## A table of volume per atom, density and formation energy for crystals of space group P3m1

Calculated values of volume per atom, density and formation energy for 18 crystals of space group P3m1 are collected in the table. All calculations used PBEsol and were run in VASP.

```
crystal       volume per atom (Å³)  density (g/cm³)  formation energy (eV/atom)
LaAgTeO                       25.1              6.5                       -1.52
Cd4Pb2Te3Se3                  34.4              6.0                       -0.35
Mg2Zn3Cd3O8                   13.4              5.5                       -1.58
GeSn2Pb3                      35.9              7.2                        0.22
Si2Sn                         24.5              3.9                        0.13
Zn6Te3Se2S                    24.6              5.4                       -0.51
SiSn3O8                       25.3              2.8                       -1.61
Ni3PtSiSn                     13.4             10.7                       -0.35
Al7GaN8                       10.6              3.6                       -1.41
CdHgO2                        17.0              8.4                       -0.63
ScInAs4N6                     14.4              5.2                        0.23
Zn2CdHg3Se6                   26.6              6.8                       -0.38
AlGa7P8                       20.1              3.9                       -0.42
LaYAl2O6                      11.8              5.3                       -2.88
In4SbAsN2                     22.5              6.3                        0.19
ZnCd2SnO4                     15.7              6.3                       -1.07
TaV2Si3C6                     11.2              5.4                       -0.02
Ti2Nb3WN6                     10.0              8.9                       -1.27
```

The density and the formation energy show no clear relation in this table. Crystals that contain aluminium, 3 in number, average 4.3 g/cm³ in density, while the remainder average 6.4 g/cm³.